Crystals of space group P-4m2: volumes per atom

The following 12 crystals of space group P-4m2 were calculated with PBE in VASP 6.6.1, and the table gives their volumes per atom. The mean atomic mass requires no calculation beyond the formula of each crystal.

| crystal | volume per atom (Å³) | mean atomic mass (u) |
|---|---|---|
| CdSiSb2 | 31.53 | 96.0 |
| In4SbAs3 | 31.27 | 100.7 |
| Mg5CdSe6 | 27.39 | 59.0 |
| In2Sb3O | 26.20 | 101.8 |
| Ge3Te2S | 25.84 | 84.2 |
| Ga2SbP | 25.15 | 73.0 |
| TaAgS2 | 21.31 | 88.2 |
| GaIn2P3 | 19.83 | 65.4 |
| B2BiSb | 19.63 | 88.1 |
| Be2I | 18.52 | 48.3 |
| Ti2C | 13.20 | 35.9 |
| SiC3 | 8.07 | 16.0 |

At the upper end of the volume per atom range is CdSiSb2 with 31.53 Å³. At the lower end is SiC3 with 8.07 Å³. A larger volume per atom mostly goes with a higher mean atomic mass in this set. Mg5CdSe6 and TaAgS2 do not follow this tendency. Mg5CdSe6 has the larger volume per atom (27.39 Å³ against 21.31 Å³), but its mean atomic mass (59.0 u) is lower than that of TaAgS2 (88.2 u). One more exception is given by CdSiSb2 and In2Sb3O. Although the volume per atom of CdSiSb2 is larger (31.53 Å³ compared with 26.20 Å³), the mean atomic mass of CdSiSb2 is lower (96.0 u compared with 101.8 u). Splitting the table by whether the crystals contain antimony gives mean volumes per atom of 26.76 Å³ for those 5 crystals and 19.17 Å³ for the others.